Table of mean nearest-neighbour distance and density for crystals of two elements

For 15 crystals of two elements, the mean nearest-neighbour distance and density were calculated with PBEsol+D3(BJ), using SIESTA, and are listed below. Unlike the other columns, the mean atomic mass comes directly from the formula.

```
crystal               mean nearest-neighbour distance (Å)  mean atomic mass (u)  density (g/cm³)
CdTe (R3m)                                          2.790                   120              5.9
Li2Te (antifluorite)                                2.745                    47              3.7
SiSn3 (P-4m2)                                       2.665                    96              5.3
InSe (P6_3/mmc)                                     2.652                    97              5.7
InAs (Pa-3)                                         2.626                    95              6.3
Ag2S (antifluorite)                                 2.616                    83              7.5
CdS (wurtzite)                                      2.506                    72              4.9
SnS2 (I-42d)                                        2.430                    61              4.1
GaP (zinc blende)                                   2.349                    50              4.2
GaP (wurtzite)                                      2.347                    50              4.2
ZnO (zinc blende)                                   1.960                    41              5.8
ZnO (P4_2/mnm)                                      1.926                    41              5.6
Si3N4 (P6_3/m)                                      1.734                    20              3.2
AlH3 (Pnnm)                                         1.725                     8              1.3
SiO2 (P3_121)                                       1.629                    20              2.9
```

The density ranges from 1.3 g/cm³ for AlH3 to 7.5 g/cm³ for Ag2S. Across the table, the density mostly increases with the mean atomic mass. SnS2 and ZnO (zinc blende) depart from this tendency. The mean atomic mass of SnS2 is higher (61 u against 41 u), but its density is lower (4.1 g/cm³ against 5.8 g/cm³). Although the atoms of SnS2 are heavier than those of ZnO (zinc blende), SnS2 is the less dense crystal. The reason is the volume per atom, 24.712 Å³ for SnS2 and 11.600 Å³ for ZnO (zinc blende). Density is mean atomic mass divided by this volume. Likewise, InSe has a higher mean atomic mass than Ag2S (97 u against 83 u) and still shows a lower density (5.7 g/cm³ against 7.5 g/cm³). InSe is less dense than Ag2S because its atoms occupy more room (28.457 Å³ per atom against 18.375 Å³). Their greater mass does not offset this.